Here you will find 12 crystals that contain zinc with their effective electron mass, minimum direct gap and mean nearest-neighbour distance, each value calculated using PBE as implemented in VASP.

\begin{tabular}{lrrr}
\hline
crystal & electron mass (mₑ) & minimum direct gap (eV) & mean nearest-neighbour distance (Å) \\
\hline
ZnCdHg2S4 (Cm) & 0.049 & 0.3 & 2.47 \\
Zn5Te3Se2 (R3m) & 0.077 & 0.5 & 2.56 \\
MgZn4Te5 (R3m) & 0.090 & 1.1 & 2.69 \\
ZnBeCd3Te4Se (C222) & 0.091 & 0.9 & 2.61 \\
Mg2ZnBeTe4 (R3m) & 0.144 & 1.7 & 2.64 \\
SrZnS2 (R-3m) & 0.190 & 1.9 & 2.73 \\
ZnHg2Te3 (C2) & 0.232 & 0.9 & 2.71 \\
Ca2MgZn2O5 (R3m) & 0.305 & 1.5 & 2.04 \\
ZnPb3Se3S (R3m) & 0.316 & 1.5 & 2.60 \\
ZnTeO4 (Pnma) & 0.364 & 1.1 & 1.88 \\
MgZnCl4 (Cmmm) & 0.385 & 3.3 & 2.46 \\
MgZnF4 (Cmmm) & 0.509 & 4.8 & 2.03 \\
\hline
\end{tabular}

Of all entries, MgZnF4 has the largest minimum direct gap (4.8 eV) and ZnCdHg2S4 has the smallest minimum direct gap (0.3 eV). As a rough rule in this set, the larger the minimum direct gap, the larger the effective electron mass, with some pairs breaking the pattern. Compare SrZnS2 with ZnTeO4. The minimum direct gap is 1.9 eV for SrZnS2 and 1.1 eV for ZnTeO4, so SrZnS2 has the larger minimum direct gap. Even so, its effective electron mass is smaller: 0.190 mₑ against 0.364 mₑ. Among these crystals, 5 contain magnesium. Their mean minimum direct gap is 2.5 eV, while the rest have a mean minimum direct gap of 1.0 eV.

Not every crystal here has been made, and these calculations cannot tell which ones can be. Some exist only on paper.